Calculated change in volume per atom and distance to the site's neighbours for indium-doped crystals

The table below lists change in volume per atom and distance to the site's neighbours for 15 indium-doped crystals. All values are calculated, using rev-vdW-DF2 in VASP 6.6.1.

| crystal | crystal structure | defect | change in volume (%) | mean distance to neighbours (Å) |
|---|---|---|---|---|
| GeSb2Se4 | R3m | In-doped, cell of 28 atoms | 0.63 | 2.7461 |
| Hf2TeSeS2 | Pm | In-doped, cell of 24 atoms | 1.65 | 2.8058 |
| WMoTe2Se2 | P-6m2 | In-doped, cell of 24 atoms | 4.36 | 2.9591 |
| ZnPbS2 | R-3m | In-doped, −4.5% biaxial strain in the (0001) plane, cell of 32 atoms | 0.65 | 2.4444 |
| NbMoSe4 | P-6m2 | In-doped, cell of 24 atoms | 3.68 | 2.7203 |
| Mo4Te7Se | P3m1 | In-doped, cell of 36 atoms | 1.92 | 2.9571 |
| GeSe2 | CdI2 type | In-doped, cell of 27 atoms | 1.26 | 2.7239 |
| HfSnSe4 | P-3m1 | In-doped, cell of 24 atoms | -0.69 | 2.7703 |
| Mo2TeSe3 | P3m1 | In-doped, cell of 24 atoms | 2.63 | 2.8454 |
| SnCl2 | Pnma | In-doped, cell of 24 atoms | -0.60 | 2.9158 |
| PtSe2 | CdI2 type | In-doped, cell of 27 atoms | 3.63 | 2.7020 |
| Ge2As2Te5 | P-3m1 | In-doped, cell of 36 atoms | 0.16 | 3.0429 |
| Mo4Te3Se4S | P3m1 | In-doped, cell of 36 atoms | 1.83 | 2.8563 |
| WTe2 | P6_3/mmc | In-doped, cell of 24 atoms | 4.10 | 2.9635 |
| PtSeS | P-3m1 | In-doped, cell of 24 atoms | 0.92 | 2.6573 |

Distance to the site's neighbours and change in volume per atom don't seem related here. Neither one tells you much about the other. In-doped WMoTe2Se2 has the largest change in volume per atom, at 4.36 %. In-doped HfSnSe4 has the smallest, at -0.69 %. A similar distance to the site's neighbours doesn't mean a similar change in volume per atom. In-doped Mo4Te7Se has 2.9571 Å and In-doped WTe2 has 2.9635 Å, yet their changes in volume per atom are 1.92 % and 4.10 %. I split the table. The 5 crystals that contain molybdenum average 2.88 % in change in volume per atom. The remaining ones average 1.17 %.